In this table you will find 6 crystals that contain bismuth. I computed their band gap, effective hole mass and effective electron mass with r2SCAN, running VASP. For the structures I relied on a prior relaxation with LDA, a separate method from the one behind these numbers. The mean atomic mass is taken from the formula, so it is not a calculated result like the rest of the table. Calculations of this kind leave open whether each of these crystals can be made. A few exist only on paper.

```
crystal    structure  band gap (eV)  hole mass (mₑ)  mean atomic mass (u)  electron mass (mₑ)
ScAlBi2O6         R3            3.4           1.637                 58.59                 0.5
LaSc2BiO6      P-3m1            1.8           1.524                 53.38                 0.5
BiSeCl          Pnma            1.9           0.899                107.80                 0.3
BiSeBr          Pnma            1.8           0.614                122.62                 0.3
Ca2TaBiO6       I4/m            2.8           0.466                 56.61                 0.7
YGaBiN3         P3m1            0.8           0.333                 68.27                 0.2
```

At one end of the range in effective electron mass stands Ca2TaBiO6 with 0.7 mₑ, at the other YGaBiN3 with 0.2 mₑ. As a rough rule, the larger the band gap, the larger the effective electron mass, with some exceptions. Not every pair fits. For BiSeCl and LaSc2BiO6 the band gap is 1.9 eV and 1.8 eV, the effective electron mass 0.3 mₑ and 0.5 mₑ, so BiSeCl has the smaller effective electron mass in spite of its larger band gap. The mean effective electron mass is 0.6 mₑ for the 3 crystals that contain oxygen and 0.3 mₑ for all others.